The density of states near the Fermi level and substitution energy of 10 point defects in crystals that contain barium were calculated with PBEsol in Quantum ESPRESSO, and the results are collected in the following table.

| crystal | crystal structure | defect | DOS within 0.4 eV of the Fermi level (states/eV per atom) | substitution energy (eV) |
|---|---|---|---|---|
| Ba3N | P6_3/mcm | La-doped, cell of 24 atoms | 0.93 | −0.378 |
| BaFe2AsP | I4mm | K-doped, cell of 25 atoms | 0.76 | 1.467 |
| BaRh2As2 | I4/mmm | P-doped, cell of 25 atoms | 0.65 | −0.536 |
| BaTi2As2O | P4/mmm | Hf-doped, cell of 24 atoms | 0.58 | 0.019 |
| BaPd2As2 | I4/mmm | Y-doped, cell of 25 atoms | 0.42 | −0.193 |
| BaPd2P2 | Fmmm | Se-doped, cell of 30 atoms | 0.37 | −0.064 |
| BaIr2B2 | I4/mmm | Cl-doped, cell of 25 atoms | 0.32 | 0.084 |
| BaCd11 | I4_1/amd | In-doped, cell of 24 atoms | 0.31 | 0.221 |
| Ba2ZrNbO6 | P4/mmm | Ag-doped, cell of 40 atoms | 0.18 | 5.047 |
| Ba2CuHgO4 | P4/mmm | Cs-doped, cell of 32 atoms | 0.16 | 3.310 |

Density of states near the Fermi level and substitution energy are negatively correlated in this set: crystals whose density of states near the Fermi level is higher mostly have a lower substitution energy. Compared with Se-doped BaPd2P2, K-doped BaFe2AsP combines a higher density of states near the Fermi level (0.76 states/eV per atom versus 0.37 states/eV per atom) with a higher substitution energy (1.467 eV versus −0.064 eV), contrary to the tendency stated above. Only neutral defects are treated, and their energies assume that atoms are exchanged with the pure elements.